This table gives the density and mean nearest-neighbour distance of 10 crystals of three elements, as obtained from PBEsol calculations carried out in VASP 6.6.1. The column with the mean atomic mass contains no calculated values. These follow from the formula of each crystal.

\begin{tabular}{lrrr}
\hline
crystal & density (g/cm³) & mean nearest-neighbour distance (Å) & mean atomic mass (u) \\
\hline
Li2BrCl (Imma) & 2.97 & 2.60 & 32.3 \\
VMnBe (Ama2) & 6.11 & 2.31 & 38.3 \\
V4InC3 (P6\_3/mmc) & 6.83 & 2.13 & 44.3 \\
Zr4P4C (I4/mmm) & 3.91 & 2.44 & 55.6 \\
YWN3 (C2/c) & 7.05 & 1.92 & 63.0 \\
Ge2SeS (P4/nmm) & 5.24 & 2.67 & 64.1 \\
Cd4SO3 (Pm-3m) & 7.44 & 2.45 & 66.2 \\
Fe2Co2Pd (R3m) & 9.47 & 2.48 & 67.2 \\
Ni3PdGe4 (Pm) & 8.61 & 2.36 & 71.6 \\
FePb3N3 (P6\_3/m) & 9.31 & 2.07 & 102.8 \\
\hline
\end{tabular}

At the two ends of the range in density are Fe2Co2Pd, with 9.47 g/cm³, and Li2BrCl, with 2.97 g/cm³. Looking down the table, one sees that the mean atomic mass mostly follows the density: crystals with a higher density usually have a higher mean atomic mass. The trend does not hold for VMnBe and Zr4P4C. Although VMnBe has the higher density of the two (6.11 g/cm³ against 3.91 g/cm³), its mean atomic mass is lower than that of Zr4P4C (38.3 u against 55.6 u). The lower density of Zr4P4C comes from the room its atoms take up: the volume per atom is 23.63 Å³, while that of VMnBe is 10.41 Å³. As density is mean atomic mass over volume per atom, this outweighs the heavier atoms of Zr4P4C. Here, too, the tendency does not hold for V4InC3 compared with Ge2SeS. With 6.83 g/cm³, V4InC3 has the higher density of the two (against 5.24 g/cm³ for Ge2SeS), but its mean atomic mass, 44.3 u, is lower than that of Ge2SeS, 64.1 u. Its heavier atoms would make Ge2SeS denser, but its volume per atom of 20.30 Å³, against 10.78 Å³ for V4InC3, more than offsets this. Density is mean atomic mass divided by volume per atom, which explains the result completely. Although the density of Fe2Co2Pd (9.47 g/cm³) is close to that of FePb3N3 (9.31 g/cm³), the two differ clearly in mean atomic mass, with 67.2 u and 102.8 u.